Calculated maximum atomic spin moment and lattice parameter a of crystals of space group P-3m1 that contain silicon

The maximum atomic spin moment and lattice parameter a of 9 crystals of space group P-3m1 that contain silicon appear in the table that follows. They come from calculations with PBE+U, carried out in VASP 6.6.1. The mean atomic mass column is obtained from the formula alone, not from the computed results.

| crystal | mean atomic mass (u) | max. spin moment of an atom (μB) | a (Å) |
|---|---|---|---|
| MgNi3Si2O8 | 27.5 | 1.77 | 5.96 |
| SrNi2Si2O8 | 29.9 | 2.17 | 5.45 |
| BaNi2Si2O8 | 33.8 | 2.17 | 5.48 |
| Ba3CoSi2O8 | 46.8 | 2.76 | 5.67 |
| BaCr2Si2O8 | 32.7 | 2.85 | 5.43 |
| Eu3Ga4Si6 | 69.5 | 6.71 | 4.17 |
| Eu2Cu5Si8 | 56.4 | 6.71 | 4.09 |
| Eu3In4Si6 | 83.4 | 6.72 | 4.39 |
| Eu3Tl4Si6 | 110.9 | 6.73 | 4.46 |

As a general tendency, where the maximum atomic spin moment is larger, the lattice parameter a is smaller. Compare Eu3Tl4Si6 with Eu2Cu5Si8: Eu3Tl4Si6 has the larger maximum atomic spin moment, 6.73 μB as against 6.71 μB, and yet its lattice parameter a (4.46 Å) is larger than that of Eu2Cu5Si8 (4.09 Å). Of all the crystals listed, MgNi3Si2O8 has the largest lattice parameter a (5.96 Å) and Eu2Cu5Si8 the smallest (4.09 Å).